The table lists the mean nearest-neighbour distance, surface energy and band gap of 15 films with (11-20) faces, calculated with PBE in VASP 6.6.1.

```
crystal          crystal structure   film  mean nearest-neighbour distance (Å)  surface energy (J/m²)  band gap (eV)
CaZrPN(11-20)                  R3m  7.1 Å                                 2.25                   0.89          0.821
ZnSiN2(11-20)                 R-3m  8.5 Å                                 1.85                   1.35          1.266
K5BrCl4(11-20)                R-3m  9.1 Å                                 3.10                   0.24          4.041
SiSnC2(11-20)                 P3m1  5.0 Å                                 1.90                   1.72          0.000
Mg(11-20)                     R-3m  9.6 Å                                 3.14                   0.74          0.000
Mg3ZnO4(11-20)                P3m1  6.6 Å                                 1.93                   1.20          2.338
AgBiAsI(11-20)                P3m1  4.3 Å                                 2.59                   0.19          1.189
Al3Ni(11-20)                  R-3m  7.2 Å                                 2.49                   1.25          0.000
TaN(11-20)                 WC type  5.8 Å                                 2.12                   3.01          0.000
Mo2N(11-20)                   R-3m  7.3 Å                                 2.06                   2.71          0.000
InAg(11-20)                WC type  4.9 Å                                 2.87                   0.53          0.000
HfTiN2(11-20)                P-6m2  4.6 Å                                 2.02                   2.51          0.000
Al5As2P3(11-20)                R3m  4.0 Å                                 2.33                   0.63          2.143
KGdSeO(11-20)                  R3m  5.8 Å                                 2.47                   0.36          1.575
ZrTe(11-20)              NiAs type  5.6 Å                                 2.85                   0.83          0.000
```

A higher surface energy tends to go with a smaller mean nearest-neighbour distance. Mg(11-20) breaks the pattern relative to AgBiAsI(11-20). Its surface energy is higher (0.74 J/m² against 0.19 J/m²), and still its mean nearest-neighbour distance is larger (3.14 Å against 2.59 Å). The mean nearest-neighbour distance peaks at 3.14 Å for Mg(11-20) and bottoms out at 1.85 Å for ZnSiN2(11-20).